## The band gaps of crystals of space group Cm

We calculated the band gaps of 11 crystals of space group Cm with PBE in GPAW with local orbitals, and the results are listed below. Keep in mind that the mean atomic mass column is taken from the formula, not from the calculations.

| crystal | mean atomic mass (u) | band gap (eV) |
|---|---|---|
| Cd5Hg3Te8 | 136.54 | 0.000 |
| Mg2Hg3Te4S | 119.28 | 0.203 |
| InSb3Te4Se2 | 114.84 | 0.199 |
| Mg2Cd3Te4S | 92.83 | 1.079 |
| Al2Ga2InSb5 | 91.70 | 0.191 |
| Ga2In3As5 | 85.85 | 0.000 |
| Mg2Zn3Te4S | 78.72 | 1.462 |
| HfGeSn2P4 | 76.55 | 0.407 |
| Si5Sn4C | 62.73 | 0.000 |
| IrRuW2O10 | 58.64 | 0.000 |
| SiGe2Sn3C6 | 50.13 | 1.160 |

Knowing the band gap of a crystal here tells you little about its mean atomic mass. With only one element changing down its group, the band gap drops steadily: Mg2Zn3Te4S 1.462 eV, Mg2Cd3Te4S 1.079 eV, Mg2Hg3Te4S 0.203 eV. The 3 crystals that contain magnesium have a mean band gap of 0.915 eV. The others average 0.245 eV.